### The mean nearest-neighbour distance and work function of films with (110) faces that contain antimony

Listed below are 11 films with (110) faces that contain antimony together with their mean nearest-neighbour distance and work function, as calculated with r2SCAN using VASP.

```
crystal       crystal structure                   film  mean nearest-neighbour distance (Å)  work function (eV)
YPtSb(110)         half-Heusler                  9.2 Å                                2.756               3.567
ScNiSb(110)        half-Heusler                  6.4 Å                                2.547               3.950
ZrCoSb(110)        half-Heusler                  6.5 Å                                2.533               3.967
NbFeSb(110)        half-Heusler                  8.3 Å                                2.435               4.161
TaFeSb(110)        half-Heusler                  8.3 Å                                2.458               4.186
MgCuSb(110)        half-Heusler                  6.5 Å                                2.603               4.250
RhSb3(110)                 Im-3                  3.3 Å                                2.510               4.621
ZnSnSb2(110)              I-42d                  6.7 Å                                2.684               4.745
Al2SbN(110)                   –  9 Å, N at the surface                                2.153               4.826
BSb(110)            zinc blende                  5.5 Å                                2.250               5.255
SbO2(110)                  C2/c                 10.1 Å                                1.972               5.694
```

For most pairs of crystals, the one with the larger work function has the smaller mean nearest-neighbour distance. ZnSnSb2(110) and NbFeSb(110) run against this tendency. ZnSnSb2(110) has the larger work function of the two (4.745 eV and 4.161 eV), while its mean nearest-neighbour distance is larger (2.684 Å and 2.435 Å).